For 12 scandium-doped crystals I computed the change in volume per atom and substitution energy using PET-OMAD-S as implemented in UPET 0.3.1. The values are collected below.

```
crystal    crystal structure                                                               defect  change in volume (%)  substitution energy (eV)
Ca3As2P                P-62m                                           Sc-doped, cell of 36 atoms                -1.635                      -0.2
YB2C2                 P4/mbm                                           Sc-doped, cell of 40 atoms                -1.215                       0.6
CaCuO2                P4/mmm                                           Sc-doped, cell of 32 atoms                -1.171                      -1.5
ZrHfMo4                F-43m                                           Sc-doped, cell of 24 atoms                -0.158                       0.3
HfB2                  P6/mmm                                           Sc-doped, cell of 24 atoms                -0.037                       0.2
Hf2GeSnO8               Immm                                           Sc-doped, cell of 36 atoms                 0.090                       1.9
Zr6In2Co               P-62m                                           Sc-doped, cell of 27 atoms                 0.115                      -0.1
Ta                       bcc                                           Sc-doped, cell of 32 atoms                 0.439                       0.7
TiTaAl6               P4/mmm    Sc-doped, +1% biaxial strain in the (001) plane, cell of 32 atoms                 0.611                       0.1
TiAl6Mo               P4/mmm  Sc-doped, −1.2% biaxial strain in the (001) plane, cell of 32 atoms                 0.686                       0.3
Al5GaP3N3                 Cm                                           Sc-doped, cell of 36 atoms                 1.364                      -1.1
Ti2Al9W               P4/mmm                                           Sc-doped, cell of 24 atoms                 1.471                      -0.4
```

- The substitution energy and the change in volume per atom appear unrelated here.
- Sc-doped Hf2GeSnO8 has the highest substitution energy in the table, 1.9 eV, and Sc-doped CaCuO2 the lowest, -1.5 eV.
- The 3 crystals that contain hafnium have a mean substitution energy of 0.8 eV, the others one of -0.2 eV.

The defect energies are for neutral defects, with atoms exchanged with the pure elements.